Calculated values of distance to the site's neighbours and change in volume per atom: point defects in crystals that contain gallium

Listed here are 8 point defects in crystals that contain gallium together with their distance to the site's neighbours and change in volume per atom, as calculated in GPAW at the MS2 level.

```
crystal,crystal structure,defect,mean distance to neighbours (Å),change in volume (%)
Al3Ga3InP7,Cm,16.7% Ge,2.382,-0.059
Al2GaN3,P3m1,"As-doped, cell of 24 atoms",2.234,7.332
Ga3AsP2,P3m1,"Si-doped, cell of 24 atoms",2.401,0.726
GaSb,zinc blende,25% Sn,2.845,7.466
Ga2InCuO4,P-6m2,25% As,2.755,18.862
Zr2Ga,I4/mcm,"Zn-doped, cell of 24 atoms",2.833,-0.165
Al2GaAs3,Immm,25% Si,2.554,-0.788
GaAlN2,P-4m2,25% O,1.949,2.445
```

In this table there is no clear relation between the distance to the site's neighbours and the change in volume per atom. The change in volume per atom ranges from −0.788 % for Al2GaAs3 with 25% Si to 18.862 % for Ga2InCuO4 with 25% As.